Crystals that contain indium: calculated Young's modulus, volume per atom and formation energy

This table collects PET-OMAD-S results for the Young's modulus, volume per atom and formation energy of 12 crystals that contain indium. I performed the calculations with UPET. Calculations of this type leave open whether each crystal can be made. Several of them are known only on paper.

<table>
<tr><th>crystal</th><th>Young's modulus (GPa)</th><th>volume per atom (Å³)</th><th>formation energy (eV/atom)</th></tr>
<tr><td>Zr2HfIn3C6 (Pm)</td><td>210.3</td><td>13.098</td><td>0.3778</td></tr>
<tr><td>InB7As3P5 (Cm)</td><td>222.6</td><td>13.749</td><td>−0.1047</td></tr>
<tr><td>Ga3In2Sb3N8 (Pm)</td><td>80.5</td><td>14.848</td><td>0.0920</td></tr>
<tr><td>Y6AlInN8 (P-42m)</td><td>90.7</td><td>16.495</td><td>−1.2894</td></tr>
<tr><td>LiInGe (half-Heusler)</td><td>75.9</td><td>20.749</td><td>−0.2610</td></tr>
<tr><td>In3BP4 (P-43m)</td><td>101.7</td><td>21.163</td><td>−0.0789</td></tr>
<tr><td>Ga4InAs2P3 (Cm)</td><td>94.4</td><td>22.094</td><td>−0.3205</td></tr>
<tr><td>Al3In3As2P4 (Cm)</td><td>84.6</td><td>23.665</td><td>−0.3417</td></tr>
<tr><td>AlIn4As5 (Cm)</td><td>67.0</td><td>27.075</td><td>−0.2378</td></tr>
<tr><td>Al3InSb2As2 (Pm)</td><td>69.9</td><td>27.105</td><td>−0.2191</td></tr>
<tr><td>Ga3InSb4 (R3m)</td><td>60.2</td><td>30.009</td><td>−0.0978</td></tr>
<tr><td>AlGa2In3Sb6 (Cm)</td><td>55.5</td><td>31.563</td><td>−0.0831</td></tr>
</table>

The formation energy does not follow the volume per atom in any clear way here. The formation energy ranges from −1.2894 eV/atom for Y6AlInN8 to 0.3778 eV/atom for Zr2HfIn3C6.